### Overview of the band gap and volume per atom of crystals that contain caesium

I computed the band gap and volume per atom of 9 crystals that contain caesium at the r2SCAN level with the unnamed plane-wave code, and the table below summarizes the values. The mean atomic mass in the table is not a result of the calculations but follows directly from the chemical formula.

```json
[
  {"crystal": "CsAsH2O4", "structure": "P2_1/m", "band gap (eV)": 4.8, "volume per atom (Å³)": 15.55, "mean atomic mass (u)": 34.2},
  {"crystal": "CsSrCl3", "structure": "cubic perovskite", "band gap (eV)": 5.8, "volume per atom (Å³)": 36.45, "mean atomic mass (u)": 65.4},
  {"crystal": "Cs2BrF", "structure": "R-3m", "band gap (eV)": 5.0, "volume per atom (Å³)": 36.28, "mean atomic mass (u)": 91.2},
  {"crystal": "Cs2BrCl", "structure": "R-3m", "band gap (eV)": 5.1, "volume per atom (Å³)": 45.86, "mean atomic mass (u)": 95.3},
  {"crystal": "Cs3La3Si2Br4", "structure": "Cc", "band gap (eV)": 0.9, "volume per atom (Å³)": 41.34, "mean atomic mass (u)": 99.3},
  {"crystal": "CsRbPb2IBr2Cl3", "structure": "Pmm2", "band gap (eV)": 2.0, "volume per atom (Å³)": 40.54, "mean atomic mass (u)": 102.6},
  {"crystal": "Cs2PdI2Br4", "structure": "I4/mmm", "band gap (eV)": 0.8, "volume per atom (Å³)": 36.77, "mean atomic mass (u)": 105.1},
  {"crystal": "Cs4GeSnI11Cl", "structure": "Cm", "band gap (eV)": 0.2, "volume per atom (Å³)": 44.40, "mean atomic mass (u)": 119.7},
  {"crystal": "Cs2AuBiI6", "structure": "P4/mmm", "band gap (eV)": 0.0, "volume per atom (Å³)": 45.12, "mean atomic mass (u)": 143.3}
]
```

The mean atomic mass and the band gap mostly move in opposite directions in this table: a higher mean atomic mass usually goes with a smaller band gap. This does not hold for Cs2BrCl and CsAsH2O4. Although the mean atomic mass of Cs2BrCl is higher (95.3 u compared with 34.2 u), its band gap of 5.1 eV is larger than the 4.8 eV of CsAsH2O4. Of the crystals in the table, CsSrCl3 has the largest band gap (5.8 eV) and Cs2AuBiI6 the smallest (0.0 eV). Averaged over the 4 crystals that contain iodine, the band gap is 0.8 eV. For the remaining crystals, the mean is 4.3 eV.